**Table of band gap, shear modulus, elastic constant C44 and effective hole mass for crystals of two elements**

The table listed the band gap, shear modulus, elastic constant C44 and effective hole mass of 12 crystals of two elements, calculated with rev-vdW-DF2 in VASP 6.6.1.

```
crystal	band gap (eV)	shear modulus (GPa)	C44 (GPa)	hole mass (mₑ)
AlN (wurtzite)	4.19	123	112.8	0.7
RuS2 (Pa-3)	0.51	125	98.1	1.0
Bi2O3 (Fd-3m)	2.37	19	22.4	3.1
AlSb (wurtzite)	0.97	28	22.2	0.2
PdO2 (CdI2 type)	0.84	46	18.8	3.3
WS2 (P6_3/mmc)	0.97	44	17.5	0.7
MoS2 (P6_3/mmc)	0.84	41	17.2	0.8
WS2 (R3m)	0.99	42	17.0	0.7
PtS2 (P6_3mc)	0.71	29	15.7	1.4
GeS2 (P4_2/nmc)	0.95	18	13.5	1.0
SiS2 (P4_2/nmc)	1.54	21	12.9	0.9
HO (P4_12_12)	4.04	17	12.8	5.5
```

The crystals with the higher elastic constant C44 generally also had the higher shear modulus. An exception was Bi2O3: its elastic constant C44 of 22.4 GPa was higher than the 17.0 GPa of WS2 (R3m), yet its shear modulus, 19 GPa, was lower than that of WS2 (R3m), 42 GPa. No crystal in the table exceeded AlN in elastic constant C44, which came to 112.8 GPa, and none fell below HO, at 12.8 GPa.